**Maximum atomic spin moment and density of states near the Fermi level of point defects in crystals that contain oxygen**

The table below gives calculated values of the maximum atomic spin moment and density of states near the Fermi level for 7 point defects in crystals that contain oxygen. All calculations used vdW-DF-cx as implemented in SIESTA. Each structure had been relaxed with PBEsol before the present calculations.

```json
[
  {"crystal": "Al2CuO4", "crystal structure": "spinel", "defect": "Al vacancy, cell of 27 atoms", "max. spin moment of an atom (μB)": 0.0, "DOS within 0.4 eV of the Fermi level (states/eV per atom)": 0.744},
  {"crystal": "In2CuO4", "crystal structure": "spinel", "defect": "Li interstitial, cell of 29 atoms", "max. spin moment of an atom (μB)": 0.5, "DOS within 0.4 eV of the Fermi level (states/eV per atom)": 0.512},
  {"crystal": "ZnCoO2", "crystal structure": "P-4m2", "defect": "O interstitial, cell of 33 atoms", "max. spin moment of an atom (μB)": 2.3, "DOS within 0.4 eV of the Fermi level (states/eV per atom)": 0.500},
  {"crystal": "V3CrO8", "crystal structure": "Cmmm", "defect": "Ta-doped, cell of 24 atoms", "max. spin moment of an atom (μB)": 2.4, "DOS within 0.4 eV of the Fermi level (states/eV per atom)": 0.357},
  {"crystal": "NbV3O8", "crystal structure": "Pmm2", "defect": "6.25% N", "max. spin moment of an atom (μB)": 1.1, "DOS within 0.4 eV of the Fermi level (states/eV per atom)": 0.354},
  {"crystal": "TiFeO3", "crystal structure": "R-3", "defect": "Ru-doped, cell of 40 atoms", "max. spin moment of an atom (μB)": 3.6, "DOS within 0.4 eV of the Fermi level (states/eV per atom)": 0.347},
  {"crystal": "LaFe2BiO6", "crystal structure": "R3", "defect": "25% Ti", "max. spin moment of an atom (μB)": 3.6, "DOS within 0.4 eV of the Fermi level (states/eV per atom)": 0.347}
]
```

There is a clear tendency for the density of states near the Fermi level to be lower in crystals whose maximum atomic spin moment is larger. One departure from this trend involves the O interstitial in ZnCoO2 and NbV3O8 with 6.25% N: although the maximum atomic spin moment of the O interstitial in ZnCoO2 is larger (2.3 μB versus 1.1 μB), its density of states near the Fermi level, 0.500 states/eV per atom, is higher than that of NbV3O8 with 6.25% N, 0.354 states/eV per atom.